For 15 hydrogen interstitials, I calculated maximum shift of a host atom and defect formation energy with PBE in VASP 6.6.1, and the table collects them.

| crystal | crystal structure | defect | max. shift of a host atom (Å) | defect formation energy (eV) |
|---|---|---|---|---|
| ZrZn2 | cubic Laves | H interstitial, cell of 25 atoms | 0.1 | -0.1 |
| Ta3CN2 | P-6m2 | H interstitial, cell of 25 atoms | 0.0 | 0.0 |
| Li2AlAgN2 | Pmn2_1 | H interstitial, cell of 25 atoms | 0.5 | 0.0 |
| RuSb2 | Pnnm | H interstitial, cell of 25 atoms | 0.1 | 0.5 |
| Al | fcc | H interstitial, cell of 28 atoms | 0.1 | 0.8 |
| GaCu3 | P6_3/mmc | H interstitial, cell of 25 atoms | 0.2 | 0.9 |
| W | bcc | H interstitial, cell of 33 atoms | 0.1 | 0.9 |
| GaInN2 | P3m1 | H interstitial, −1% biaxial strain in the (0001) plane, cell of 37 atoms | 0.6 | 1.1 |
| TiB2 | P6/mmm | H interstitial, cell of 25 atoms | 0.0 | 1.5 |
| CaGa2P2 | P6_3/mmc | H interstitial, cell of 31 atoms | 0.3 | 1.5 |
| Mg3PN | Pnma | H interstitial, cell of 41 atoms | 0.5 | 1.6 |
| ScAl2N3 | P-3m1 | H interstitial, cell of 37 atoms | 0.1 | 1.9 |
| Ba2TiO4 | I4/mmm | H interstitial, cell of 36 atoms | 0.0 | 2.4 |
| SiC | P6_3mc | H interstitial, +1.2% biaxial strain in the (0001) plane, cell of 33 atoms | 0.1 | 3.1 |
| Si5SnC6 | P31m | H interstitial, cell of 37 atoms | 0.5 | 3.2 |

Comparing maximum shift of a host atom with defect formation energy across the table, I don't see a clear pattern. Of all entries, the H interstitial in Si5SnC6 shows the highest defect formation energy, 3.2 eV, and the H interstitial in ZrZn2 the lowest, -0.1 eV. For these defects, the charge is neutral and the reference for exchanged atoms is the pure elements.